The table below lists the mean nearest-neighbour distance and work function of 10 films that contain molybdenum, all calculated with PBE in Quantum ESPRESSO 7.5.

```
crystal         crystal structure                     film  mean nearest-neighbour distance (Å)  work function (eV)
TaMo2(110)                   Fmmm                    5.3 Å                               2.5433                 4.0
WMoN2(11-20)             P6_3/mmc                    5.7 Å                               2.0815                 4.4
TiAlMo2(001)                    –  10 Å, Al at the surface                               2.6573                 4.4
Mo2C(001)                    Pbcn                    5.2 Å                               2.0435                 4.2
Mo6C5(110)                   C2/m                    8.9 Å                               2.0120                 4.1
Al2WMoSi2(010)                  –   8 Å, Al at the surface                               2.6019                 3.3
W2MoN3(10-10)               P-62m                    8.6 Å                               2.1278                 4.6
MoSiGe(110)                  I4mm                    4.6 Å                               2.5301                 4.3
MoSi2(001)                 I4/mmm                   15.7 Å                               2.5716                 4.5
RuMoN2(11-20)            P6_3/mmc                    5.8 Å                               2.0324                 4.4
```

Of all the entries, W2MoN3(10-10) shows the largest work function (4.6 eV) and Al2WMoSi2(010) the smallest (3.3 eV). The work function does not follow the mean nearest-neighbour distance in any clear way in this set. Taking only the 3 crystals that contain nitrogen, the average work function is 4.5 eV, compared with 4.1 eV for those that do not.